### On the c-axis Drude plasma energy and c-axis phonon-limited resistivity at 300 K of crystals of two elements

We calculated the c-axis Drude plasma energy and c-axis phonon-limited resistivity at 300 K of 12 crystals of two elements with PBEsol, using the unnamed plane-wave code, and the results are given below.

```
crystal  structure  c-axis Drude plasma energy (eV)  c-axis phonon-limited resistivity at 300 K (μΩ cm)
Au3Pd       I4/mmm                            7.236                                                 2.0
AlRu     NiAs type                           10.354                                                 3.0
LiAg      I4_1/amd                            7.868                                                 4.6
VMo2        I4/mmm                            7.246                                                 5.0
MoB2          R-3m                            7.460                                                 6.2
CuPt2    CdI2 type                            6.359                                                 7.2
MgCu2       P6/mmm                            8.486                                                 7.7
NiSb     NiAs type                            5.970                                                10.5
Pt3Ru       P4/mmm                            5.962                                                12.5
NbSi2       I4/mmm                            4.683                                                13.7
Zr2S      P6_3/mmc                            3.096                                                36.5
CsAu2       P6/mmm                            1.259                                               285.0
```

The c-axis Drude plasma energy ranged from 1.259 eV for CsAu2 to 10.354 eV for AlRu. Crystals with a higher c-axis phonon-limited resistivity at 300 K mostly had a lower c-axis Drude plasma energy. This did not hold for MgCu2 and Au3Pd. MgCu2 had a higher c-axis phonon-limited resistivity at 300 K (7.7 μΩ cm, against 2.0 μΩ cm for Au3Pd), and yet its c-axis Drude plasma energy was higher: 8.486 eV against 7.236 eV.